# Crystals of space group I4/mmm: calculated bulk modulus, volume per atom and Debye temperature

Using VASP at the PBEsol level, I obtained the bulk modulus, volume per atom and Debye temperature for 9 crystals of space group I4/mmm, as tabulated below.

| crystal | bulk modulus (GPa) | volume per atom (Å³) | elastic Debye temperature (K) |
|---|---|---|---|
| YRu2P2 | 182.0 | 15.24 | 501.3 |
| Ca2Bi | 33.7 | 32.11 | 226.4 |
| FeN | 249.5 | 8.08 | 577.0 |
| CaNi2P2 | 131.5 | 13.83 | 541.3 |
| CaRu2P2 | 125.7 | 15.67 | 494.4 |
| LaAl4 | 74.6 | 20.77 | 334.7 |
| K2NiO2 | 32.0 | 19.39 | 290.7 |
| SrCu2Si2 | 94.5 | 16.88 | 435.0 |
| Zr2Pd | 135.3 | 19.42 | 312.4 |

A higher bulk modulus mostly goes along with a higher Debye temperature in this set. Compare Zr2Pd and CaRu2P2. The bulk modulus of Zr2Pd is higher (135.3 GPa against 125.7 GPa), but its Debye temperature is lower (312.4 K against 494.4 K), contrary to the tendency. FeN shows the highest bulk modulus in the table, 249.5 GPa, while K2NiO2 shows the lowest, 32.0 GPa.